The following table gives the band gaps for 7 crystals that contain zirconium. These values come from G0W0@PBE calculations carried out in VASP 6.6.1. The crystal structures had been relaxed with PBE before these calculations. The mean atomic mass is not a calculated result but follows directly from the chemical formula.

| crystal | structure | mean atomic mass (u) | band gap (eV) |
|---|---|---|---|
| ZrSe2 | P4_2/nmc | 83 | 1.0 |
| ZrHfPb2O6 | Cm | 78 | 3.5 |
| Zr2HfO6 | P-3m1 | 51 | 4.8 |
| Zr3HfO8 | P-42m | 48 | 5.7 |
| ZrO2 | fluorite | 41 | 4.7 |
| ZrO2 | Pca2_1 | 41 | 5.3 |
| Zr2TiSiO8 | I-4m2 | 32 | 5.6 |

The band gap mostly decreases as the mean atomic mass increases. The trend does not hold for Zr3HfO8 and ZrO2 (fluorite). Although the mean atomic mass of Zr3HfO8 is higher (48 u compared with 41 u), its band gap is larger, at 5.7 eV against 4.7 eV. The largest band gap in the set belongs to Zr3HfO8, at 5.7 eV, while ZrSe2 has the smallest band gap, at 1.0 eV.